Comparison of volume per atom, band gap and formation energy across crystals of space group P-42_1m

The table below lists the volume per atom, band gap and formation energy of 11 crystals of space group P-42_1m, as calculated with PBEsol in the unnamed code.

```
crystal   volume per atom (Å³)  band gap (eV)  formation energy (eV/atom)
GeSnSe4                 25.260           0.00                      -0.039
GeSnS4                  21.396           0.00                      -0.155
MgTe3                   32.771           0.44                      -0.230
ScAgS2                  18.513           0.71                      -1.251
GeSnO4                  10.763           0.98                      -1.707
VSnO4                   10.894           0.00                      -2.026
SnSiO4                   9.887           2.02                      -2.155
WO3                     13.898           1.17                      -2.205
TaWO4                   11.356           0.00                      -2.307
HfSnO4                  12.365           2.57                      -2.593
MgTaNbO6                11.377           2.45                      -2.845
```

As a rule, though not without exceptions, the formation energy is lower for those crystals whose band gap is larger. An exception to this is found in GeSnO4 and TaWO4. The band gap of GeSnO4 is larger (0.98 eV against 0.00 eV), yet its formation energy is higher, at -1.707 eV/atom compared with -2.307 eV/atom. The highest formation energy in the table is found for GeSnSe4, at -0.039 eV/atom, and the lowest formation energy for MgTaNbO6, at -2.845 eV/atom. A mean formation energy of -2.263 eV/atom is obtained for the 7 crystals that contain oxygen, and one of -0.419 eV/atom for the rest.